Crystals that contain niobium and their densities of states near the Fermi level

Listed below are 16 crystals that contain niobium together with their densities of states near the Fermi level. These values were obtained from calculations with LDA performed in FLEUR. Structural relaxation had been carried out separately, with PBE, prior to these calculations. The column for the mean atomic mass was determined by the formula of each compound, not by the calculations.

| crystal | structure | mean atomic mass (u) | DOS within 0.2 eV of the Fermi level (states/eV per atom) |
|---|---|---|---|
| NbNiRuSi2 | I-4m2 | 61.77 | 0.57 |
| NbN | P-62m | 53.46 | 0.15 |
| NbWCN | P3m1 | 75.69 | 0.15 |
| Ba2ZrNbO6 | Fm-3m | 55.48 | 0.22 |
| Nb2CoNi | Pmmm | 75.86 | 1.07 |
| NbO2 | P4_2/mnm | 41.63 | 0.52 |
| NbCrW3N5 | P3m1 | 76.65 | 0.57 |
| Ta2NbMoC4 | R3m | 74.85 | 0.40 |
| NbCo3 | P6_3/mmc | 67.43 | 1.04 |
| NbCr2WN2 | P4mm | 68.13 | 0.41 |
| NbMoN2 | P3m1 | 54.22 | 0.34 |
| NbV2Si6 | C222 | 40.37 | 0.52 |
| Ba2TiNbO6 | P4/mmm | 51.14 | 0.21 |
| Zr2NbO6 | P-3m1 | 41.26 | 0.67 |
| Nb2RuN3 | I4/mmm | 54.82 | 0.51 |
| Nb2W3 | Fmmm | 147.47 | 0.54 |

For these crystals, the density of states near the Fermi level was not a useful guide to the mean atomic mass, as the two showed no clear relation.